# Table of maximum zone-centre phonon frequency without LO shift and transverse speed of sound for crystals of two elements

Using UPET at the PET-OMAD-S level, we calculated the maximum zone-centre phonon frequency without LO shift and transverse speed of sound of 14 crystals of two elements. The results are tabulated below.

```
crystal             max. phonon at Γ, no LO shift (cm⁻¹)  transverse speed of sound (km/s)
SiC (R-3m)                                        951.32                               7.1
Si2B13 (R-3m)                                    1008.83                               6.1
MgS (rock salt)                                   250.06                               4.5
CaSi2 (CdI2 type)                                 441.16                               3.2
TaIr3 (Cu3Au type)                                171.29                               3.1
CoSe2 (Pa-3)                                      255.67                               3.1
NbPd3 (I4/mmm)                                    202.38                               2.8
TaW7 (Pm-3)                                       225.60                               2.5
TaPd (P4/mmm)                                     173.87                               2.5
BaS (rock salt)                                   143.01                               2.3
ZrAg (P4/nmm)                                     212.00                               2.3
SnTe (R3m)                                         30.55                               1.8
CsF (rock salt)                                   111.78                               1.5
SrHf5 (P2/m)                                      157.31                               1.4
```

There is a broad tendency for a higher maximum zone-centre phonon frequency without LO shift to go with a higher transverse speed of sound. Compare TaW7 with TaIr3: the former has the higher maximum zone-centre phonon frequency without LO shift, at 225.60 cm⁻¹ against 171.29 cm⁻¹, but its transverse speed of sound of 2.5 km/s is lower than the 3.1 km/s of TaIr3. ZrAg and TaPd provide a further counter-example. The maximum zone-centre phonon frequency without LO shift is higher for ZrAg than for TaPd, at 212.00 cm⁻¹ and 173.87 cm⁻¹ respectively, whereas the transverse speed of sound of ZrAg (2.3 km/s) is lower than that of TaPd (2.5 km/s). The 3 crystals that contain silicon have a mean maximum zone-centre phonon frequency without LO shift of 800.44 cm⁻¹, compared with 175.77 cm⁻¹ for the rest. The highest maximum zone-centre phonon frequency without LO shift in the table belongs to Si2B13, at 1008.83 cm⁻¹, and the lowest to SnTe, at 30.55 cm⁻¹.